Calculated volume per atom, formation energy and density of crystals of three elements

Values of volume per atom, formation energy and density were computed with PBE in the unnamed plane-wave code for 17 crystals of three elements. They are listed below. The mean atomic mass given in the table is obtained from the formula, not from the calculations.

| crystal | volume per atom (Å³) | formation energy (eV/atom) | mean atomic mass (u) | density (g/cm³) |
|---|---|---|---|---|
| Cd5Te2S3 (R3m) | 29.873 | −0.532 | 91.34 | 5.1 |
| MgZnSe2 (R3m) | 25.235 | −0.967 | 61.91 | 4.1 |
| Ge2TeS (P4/mmm) | 23.973 | −0.047 | 76.23 | 5.3 |
| Al6As5P (P31m) | 23.027 | −0.508 | 47.29 | 3.4 |
| Zr2HfS6 (P-3m1) | 20.382 | −1.268 | 61.48 | 5.0 |
| ScMn6Sn6 (P6/mmm) | 17.425 | −0.124 | 83.60 | 8.0 |
| SrEuO2 (P4/mmm) | 16.907 | −2.733 | 67.89 | 6.7 |
| Na3LiO2 (Ibam) | 15.245 | −1.125 | 17.98 | 2.0 |
| Ti3NbSi4 (Pmmm) | 14.974 | −0.486 | 43.61 | 4.8 |
| Al5Cu3Rh2 (Cm) | 14.508 | −0.501 | 53.14 | 6.1 |
| Ta2SiC (Pmmn) | 14.182 | −0.336 | 100.50 | 11.8 |
| TaCoSi2 (Pmmm) | 13.395 | −0.214 | 74.01 | 9.2 |
| ScAlN2 (P3m1) | 12.537 | −1.433 | 24.99 | 3.3 |
| Mn7FeNi8 (Fmmm) | 12.337 | −0.021 | 56.87 | 7.7 |
| Mn3Cr3Ge2 (P-6m2) | 12.156 | −0.017 | 58.26 | 8.0 |
| Li2PdO2 (C2/c) | 10.862 | −1.066 | 30.46 | 4.7 |
| Be4CdCu (F-43m) | 10.526 | 0.065 | 35.33 | 5.6 |

For most crystals in the table, a higher mean atomic mass corresponds to a higher density. Cd5Te2S3 has a higher mean atomic mass than Mn3Cr3Ge2 (91.34 u against 58.26 u), but its density is lower (5.1 g/cm³ against 8.0 g/cm³). Density is mean atomic mass over volume per atom. The atoms of Cd5Te2S3 are heavier than those of Mn3Cr3Ge2, but the volume per atom of Cd5Te2S3 (29.873 Å³ against 12.156 Å³) is larger by a greater factor, so Cd5Te2S3 is less dense. The same kind of exception occurs for MgZnSe2 and Be4CdCu. Although MgZnSe2 has the higher mean atomic mass of the two (61.91 u against 35.33 u), its density is lower: 4.1 g/cm³ against 5.6 g/cm³. MgZnSe2 has heavier atoms than Be4CdCu, yet it has the lower density. The explanation is the volume per atom, which is 25.235 Å³ for MgZnSe2 and 10.526 Å³ for Be4CdCu. For the 3 crystals that contain silicon, the mean density is 8.6 g/cm³. The rest have a mean of 5.4 g/cm³. The density ranges from 2.0 g/cm³ for Na3LiO2 to 11.8 g/cm³ for Ta2SiC.